### Crystals of space group I4/mmm: maximum atomic spin moment and mean nearest-neighbour distance

For 11 crystals of space group I4/mmm, the table gives the maximum atomic spin moment and mean nearest-neighbour distance as obtained from PBE calculations carried out with VASP.

```
crystal,max. spin moment of an atom (μB),mean nearest-neighbour distance (Å)
Ba3Ru2O7,1.430,2.2183
GdFe2Ge2,6.790,2.5015
Ni5Pd3,0.809,2.6062
K2CoF4,2.601,2.2149
SrCo2As2,0.507,2.5199
Mg5Cu2O7,0.487,2.1047
EuAl2Ga2,6.550,2.7068
Nd2CoO4,2.944,2.1003
Co3Pd2,1.882,2.5307
FeCo2Pd2,2.706,2.5065
Gd2TeO2,6.766,2.5249
```

No clear trend links the maximum atomic spin moment to the mean nearest-neighbour distance among the entries listed. The largest maximum atomic spin moment in the table belongs to GdFe2Ge2 (6.790 μB), the smallest to Mg5Cu2O7 (0.487 μB).